This page gives calculated band gaps for 8 crystals of space group Imm2. The calculations were done in the unnamed plane-wave code at the HSEsol level. These calculations start from structures that had already been relaxed with r2SCAN. The mean atomic mass column is taken from the formula rather than from the calculations.

| crystal | mean atomic mass (u) | band gap (eV) |
|---|---|---|
| Pd3Rh5W | 113.07 | 0.0 |
| Ga5Sb3As2 | 86.37 | 0.5 |
| In3AsP2 | 80.22 | 0.9 |
| Cu2GeTeS2 | 65.24 | 1.0 |
| Mg2Zn2CdTe5 | 92.98 | 2.2 |
| Mg2Zn2CdSe5 | 68.66 | 2.3 |
| Mg2Zn2CdS5 | 45.21 | 3.1 |
| NaLiC2 | 13.49 | 4.7 |

On the whole, the mean atomic mass and the band gap move in opposite directions: a higher mean atomic mass tends to come with a smaller band gap. Mg2Zn2CdTe5 and In3AsP2 do not follow this. The mean atomic mass of Mg2Zn2CdTe5 is higher (92.98 u versus 80.22 u), but its band gap of 2.2 eV is larger than the 0.9 eV of In3AsP2. In terms of band gap, Pd3Rh5W sits at the low end with 0.0 eV and NaLiC2 at the high end with 4.7 eV. Here is a series where one element moves down its group: Mg2Zn2CdS5 3.1 eV, Mg2Zn2CdSe5 2.3 eV, Mg2Zn2CdTe5 2.2 eV. The band gap falls at every step.